Results for crystals of four elements: elastic constant C44, Poisson's ratio and elastic constant C12

I have now computed elastic constant C44, Poisson's ratio and elastic constant C12 for 10 crystals of four elements with PET-OMat-S, running UPET, and the results are collected in the following table.

```
crystal     structure  C44 (GPa)  Poisson's ratio  C12 (GPa)
Nb2W2CN          P4mm     118.61           0.2867     198.32
Fe6Co6NiPt       P4mm     116.42           0.3390     152.14
HfFe2PbO6          R3      42.73           0.3231     120.82
Ni4CuAgSn2     P4/mmm      82.96           0.4035      67.44
Y2Ni2SiTe         R3m      58.89           0.2669      50.22
MgCd3SeS3        P3m1      15.26           0.3507      42.38
ZnBe3Se3S         R3m      40.60           0.2414      41.45
LiIn2AgS4         I-4      24.36           0.3256      35.29
LiGa2CuTe4      I-42m      23.33           0.2878      30.38
KNdMgHg         F-43m      18.33           0.3071      22.01
```

On the whole, a higher elastic constant C12 is mostly found in the crystals whose elastic constant C44 is higher. The trend fails for LiIn2AgS4 and MgCd3SeS3. LiIn2AgS4 leads in elastic constant C44, 24.36 GPa to 15.26 GPa, and yet its elastic constant C12 of 35.29 GPa is lower than the 42.38 GPa of MgCd3SeS3. Among these results, KNdMgHg has the lowest elastic constant C12 (22.01 GPa) and Nb2W2CN the highest elastic constant C12 (198.32 GPa). For the 3 entries that contain sulfur, I get a mean elastic constant C12 of 39.71 GPa. The other crystals give a mean of 91.62 GPa.